Table: work function and surface energy of films with (11-20) faces

You'll find 15 films with (11-20) faces listed below together with their work function and surface energy, each calculated with PBEsol using VASP.

| crystal | crystal structure | film | work function (eV) | surface energy (J/m²) |
|---|---|---|---|---|
| Ba2N(11-20) | R-3m | 3.9 Å | 1.836 | 0.2 |
| GaInBiSb(11-20) | R3m | 6.8 Å | 4.452 | 0.4 |
| YSi2(11-20) | P6/mmm | 6.1 Å | 4.068 | 0.8 |
| Sc2CuGeN4(11-20) | P-6m2 | 8.5 Å | 3.982 | 0.9 |
| Ce2AsN(11-20) | R-3m | 3.8 Å | 2.527 | 1.1 |
| Y(11-20) | hcp | 7.2 Å | 2.986 | 1.1 |
| TaInS2(11-20) | P-6m2 | 6.6 Å | 4.319 | 1.2 |
| NbSi2B(11-20) | R3m | 4.7 Å | 4.423 | 1.7 |
| LiRh(11-20) | WC type | 3.9 Å | 3.580 | 1.8 |
| WSiC2(11-20) | P6_3mc | 7.7 Å | 4.714 | 2.2 |
| FeCu(11-20) | R-3m | 7.4 Å | 4.246 | 2.3 |
| NbMoB4(11-20) | P6/mmm | 9.2 Å | 5.117 | 2.7 |
| HfN(11-20) | NiAs type | 9.4 Å | 4.044 | 2.9 |
| ZrNbCN(11-20) | P3m1 | 6.2 Å | 3.625 | 3.2 |
| ZrHfC2(11-20) | P-6m2 | 10.0 Å | 3.576 | 3.6 |

ZrHfC2(11-20) has the highest surface energy in the table, at 3.6 J/m², and Ba2N(11-20) the lowest, at 0.2 J/m². The surface energy and the work function seem to vary quite independently of each other in these crystals.